Calculations with r2SCAN in VASP give the densities of states near the Fermi level for the 12 crystals that contain silicon in the table below. Before these calculations, the structures were relaxed with a different method, PBEsol. Unlike the other columns, the mean atomic mass needs no calculation of this kind, since the formula alone fixes it.

```
crystal	mean atomic mass (u)	DOS within 0.2 eV of the Fermi level (states/eV per atom)
Si7C3 (Imm2)	23.3	0.148
CaSi2 (I4_1/amd)	32.1	0.239
Si4Ge2SnC3 (I-4m2)	41.2	0.125
TiPdSi2 (P2_1/m)	52.6	0.286
LaCo2Si2 (I4/mmm)	62.6	0.604
CeNi2Si2 (I4/mmm)	62.7	1.004
Zr2CuAuSi4 (P-4m2)	69.4	0.401
W2MoSi6 (I4/mmm)	70.2	0.073
HfSiO (P4/nmm)	74.2	0.157
NbWSi2Ge2 (Cm)	79.7	0.253
Pd4PtRuSi3 (Pm)	89.6	0.366
CoPt3Si4 (Pm)	94.6	0.247
```

The density of states near the Fermi level is highest for CeNi2Si2, at 1.004 states/eV per atom, and lowest for W2MoSi6, at 0.073 states/eV per atom. We find no clear connection between the density of states near the Fermi level and the mean atomic mass of these crystals.